# Computed maximum zone-centre phonon frequency without LO shift, mean nearest-neighbour distance and bulk modulus for crystals of two elements

Using SIESTA, the maximum zone-centre phonon frequency without LO shift, mean nearest-neighbour distance and bulk modulus were calculated at the PBE+D3(BJ) level for 6 crystals of two elements, and the values are summarised in the following table. It should be borne in mind that the mean atomic mass is determined by the formula and not by the calculations.

| crystal | max. phonon at Γ, no LO shift (cm⁻¹) | mean nearest-neighbour distance (Å) | bulk modulus (GPa) | mean atomic mass (u) |
|---|---|---|---|---|
| CdTe (zinc blende) | 140.79 | 2.8101 | 46.0 | 120 |
| InAs (wurtzite) | 219.23 | 2.6540 | 53.4 | 95 |
| GaAs (zinc blende) | 269.23 | 2.4778 | 64.5 | 72 |
| InN (wurtzite) | 541.29 | 2.1876 | 123.6 | 64 |
| GaP (zinc blende) | 361.93 | 2.3717 | 86.2 | 50 |
| AlP (zinc blende) | 449.82 | 2.3701 | 85.6 | 29 |

InN shows the highest bulk modulus (123.6 GPa) and CdTe the lowest (46.0 GPa). The bulk modulus broadly decreases as the mean nearest-neighbour distance increases across the table. The comparison of GaP with AlP runs counter to this trend. Although GaP has the larger mean nearest-neighbour distance of the two (2.3717 Å against 2.3701 Å), its bulk modulus is higher (86.2 GPa against 85.6 GPa).